We calculate the mean nearest-neighbour distance, formation energy and density of 19 crystals of space group C222 with PBE, using Quantum ESPRESSO, and collect the results in the table below.

<table>
<tr><th>crystal</th><th>mean nearest-neighbour distance (Å)</th><th>formation energy (eV/atom)</th><th>density (g/cm³)</th></tr>
<tr><td>Ta2NbSi6</td><td>2.58</td><td>−0.5048</td><td>7.8</td></tr>
<tr><td>ZrHfTi2O8</td><td>2.00</td><td>−3.2421</td><td>5.2</td></tr>
<tr><td>W2MoSi6</td><td>2.57</td><td>−0.3377</td><td>8.6</td></tr>
<tr><td>Ti3MoN2</td><td>2.05</td><td>−1.0719</td><td>5.9</td></tr>
<tr><td>Ge2CO6</td><td>1.55</td><td>−1.2218</td><td>3.5</td></tr>
<tr><td>Zr2HfTiS8</td><td>2.48</td><td>−1.3770</td><td>3.9</td></tr>
<tr><td>PdPtSn8</td><td>2.83</td><td>−0.2475</td><td>8.3</td></tr>
<tr><td>In8NiAu</td><td>2.74</td><td>−0.0762</td><td>8.0</td></tr>
<tr><td>Si2CO6</td><td>1.49</td><td>−2.0617</td><td>2.6</td></tr>
<tr><td>Ti2GeO6</td><td>1.78</td><td>−2.5459</td><td>2.5</td></tr>
<tr><td>Hf3TiSi8</td><td>2.61</td><td>−0.5042</td><td>7.1</td></tr>
<tr><td>HfV2O6</td><td>1.80</td><td>−2.6270</td><td>3.4</td></tr>
<tr><td>NbV2Si6</td><td>2.50</td><td>−0.4870</td><td>5.0</td></tr>
<tr><td>ZrTi3Se8</td><td>2.55</td><td>−0.9917</td><td>5.0</td></tr>
<tr><td>HfSi2O6</td><td>1.66</td><td>−2.9608</td><td>3.5</td></tr>
<tr><td>HfTiGe2O8</td><td>1.93</td><td>−2.3544</td><td>5.8</td></tr>
<tr><td>Al4Ga2SbAs4P</td><td>2.47</td><td>−0.3921</td><td>4.0</td></tr>
<tr><td>Si2GeO6</td><td>1.64</td><td>−2.3673</td><td>2.8</td></tr>
<tr><td>HfTi2O6</td><td>1.83</td><td>−3.1063</td><td>3.1</td></tr>
</table>

In most cases, the crystal with the larger mean nearest-neighbour distance also has the higher density. Zr2HfTiS8 departs from this trend: its mean nearest-neighbour distance is larger than that of HfTiGe2O8 (2.48 Å against 1.93 Å), yet its density is lower (3.9 g/cm³ against 5.8 g/cm³).

Another exception involves ZrTi3Se8 and Ti3MoN2. The mean nearest-neighbour distance of ZrTi3Se8 is larger, at 2.55 Å compared with 2.05 Å, but its density of 5.0 g/cm³ is lower than the 5.9 g/cm³ of Ti3MoN2. Averaged over the 9 crystals that contain oxygen, the density is 3.6 g/cm³, compared with 6.4 g/cm³ for the rest.